**Results for crystals that contain tin: Drude plasma energy, heat capacity at 300 K and product of resistivity and mean free path**

This table collects 11 crystals that contain tin. Their Drude plasma energy, heat capacity at 300 K and product of resistivity and mean free path were calculated with VASP at the PBEsol level.

| crystal | structure | Drude plasma energy (eV) | isobaric heat capacity at 300 K (J/(K·mol of atoms)) | resistivity × mean free path (×10⁻¹⁶ Ω m²) |
|---|---|---|---|---|
| Si3Sn | P-4m2 | 9.334 | 21.4 | 7.330 |
| Li2AuSn | F-43m | 6.749 | 23.6 | 11.848 |
| Li2AgSn | F-43m | 6.593 | 23.6 | 11.923 |
| MgCuSn | half-Heusler | 7.039 | 24.4 | 10.705 |
| MgAuSn | half-Heusler | 6.624 | 24.7 | 12.086 |
| PtSn2 | fluorite | 5.860 | 25.1 | 13.972 |
| SnAs | rock salt | 8.913 | 25.3 | 9.252 |
| Pt3Sn | Cu3Au type | 2.356 | 25.3 | 30.534 |
| Mg2Sn | P6_3/mmc | 5.971 | 25.5 | 13.352 |
| Au2SnBi | P-6m2 | 7.198 | 25.5 | 10.924 |
| YSn3 | Cu3Au type | 7.509 | 25.8 | 8.998 |

Among the crystals in the table, YSn3 has the highest heat capacity at 300 K at 25.8 J/(K·mol of atoms), and Si3Sn has the lowest at 21.4 J/(K·mol of atoms). If you compare heat capacity at 300 K with product of resistivity and mean free path row by row, no consistent trend shows up.